# Calculated density and density of states near the Fermi level for crystals of space group P3m1

The numbers below are calculated, not measured. They give density and density of states near the Fermi level for 10 crystals of space group P3m1, from vdW-DF-cx runs in SIESTA 5.4.2. The mean atomic mass is not a result of the runs. It comes from the formula.

| crystal | density (g/cm³) | DOS within 0.2 eV of the Fermi level (states/eV per atom) | mean atomic mass (u) |
|---|---|---|---|
| ZnCuO2 | 5.707 | 0.7 | 40.23 |
| HfNbTe3S | 7.276 | 0.6 | 114.38 |
| TaWGe | 14.044 | 0.5 | 145.81 |
| Mo3Ge2Sn2C3 | 6.649 | 0.5 | 70.66 |
| CoPb2TeSe2 | 8.583 | 0.4 | 126.48 |
| SnTeS | 5.718 | 0.3 | 92.79 |
| TiWSe2S2 | 6.505 | 0.3 | 75.63 |
| TaPtSnS6 | 6.314 | 0.2 | 76.34 |
| CdPbAsCl | 6.651 | 0.2 | 107.50 |
| SrCd2SbP | 5.760 | 0.0 | 93.03 |

ZnCuO2 has the lowest density here, 5.707 g/cm³. At the other end is TaWGe, with 14.044 g/cm³. Crystals with a higher mean atomic mass mostly have a higher density as well. It's a tendency, not a rule. SnTeS and Mo3Ge2Sn2C3 go against this. SnTeS has the higher mean atomic mass of the two (92.79 u against 70.66 u), but its density is lower: 5.718 g/cm³ against 6.649 g/cm³. SnTeS is less dense than Mo3Ge2Sn2C3 even though its atoms are heavier. The reason is that they take up more room: 26.95 Å³ per atom against 17.64 Å³.